The following table covers 16 crystals that contain antimony. The c-axis lattice thermal conductivity at 300 K and minimum optical phonon frequency given there were calculated in the unnamed code with r2SCAN.

```
crystal     structure  c-axis lattice thermal conductivity at 300 K (W/(m K))  min. optical phonon at Γ (cm⁻¹)
Ga4In3Sb7         R3m                                                      10                             23.6
AlGaSbAs         P3m1                                                      14                             42.2
Al2GaInSb4       P3m1                                                      11                             33.5
Al7Sb3As4         R3m                                                      22                             35.3
Ga6SbP5          P3m1                                                      16                             39.5
Cu2AgSbSe4      I-42m                                                       1                             30.4
GaB2Sb3          P3m1                                                      27                             54.0
Ga3SbP2          P3m1                                                      19                             53.3
ZnSnSb2         P-4m2                                                      14                             47.5
Ga3In2Sb5       I-4m2                                                       9                             37.8
Ga3In2Sb5         R3m                                                       9                             28.8
GaSb             R-3m                                                      20                             41.9
Ga3B2Sb5          R3m                                                      14                             38.3
Al6SbAs4P        P3m1                                                      20                             42.0
AlGa3InSb5        R3m                                                      11                             30.8
Ga2BSbAs2        P3m1                                                      32                             59.0
```

Crystals with a higher minimum optical phonon frequency tend, on the whole, to have a higher c-axis lattice thermal conductivity at 300 K as well. This does not hold for AlGaSbAs and Al7Sb3As4. The minimum optical phonon frequency of AlGaSbAs is higher, at 42.2 cm⁻¹ against 35.3 cm⁻¹, but its c-axis lattice thermal conductivity at 300 K is lower, at 14 W/(m K) against 22 W/(m K). Of the crystals in the table, 3 contain boron. Their mean c-axis lattice thermal conductivity at 300 K is 24 W/(m K), while that of the others is 14 W/(m K). The highest c-axis lattice thermal conductivity at 300 K belongs to Ga2BSbAs2 (32 W/(m K)), and the lowest c-axis lattice thermal conductivity at 300 K to Cu2AgSbSe4 (1 W/(m K)).